Listed below are 8 crystals that contain iodine with their formation energy and Poisson's ratio. These are calculated values, obtained with SevenNet-l3i5+D3(BJ) in SevenNet 0.13.0.

```
crystal     structure  formation energy (eV/atom)  Poisson's ratio
LaY3I4O4         I4mm                      -2.934            0.246
La3YI4O4         I4mm                      -2.979            0.254
LaYI6              R3                      -1.786            0.296
YTaIBr7            P1                      -1.429            0.300
KYI2F2            R3m                      -2.594            0.327
Cs2SnI4Br2     I4/mmm                      -1.324            0.331
Bi2PICl2       Pmn2_1                      -0.624            0.335
Zn2PI             R3m                      -0.401            0.339
```

The formation energy is highest for Zn2PI and lowest for La3YI4O4, at -0.401 eV/atom and -2.979 eV/atom. Crystals with a higher formation energy tend, on the whole, to have a higher Poisson's ratio as well. This does not hold for LaY3I4O4 and La3YI4O4. The formation energy of LaY3I4O4 is higher, at -2.934 eV/atom against -2.979 eV/atom, but its Poisson's ratio is lower, at 0.246 against 0.254. Taking separately the 5 crystals that contain yttrium, I find a mean formation energy of -2.344 eV/atom, compared with -0.783 eV/atom for the other crystals.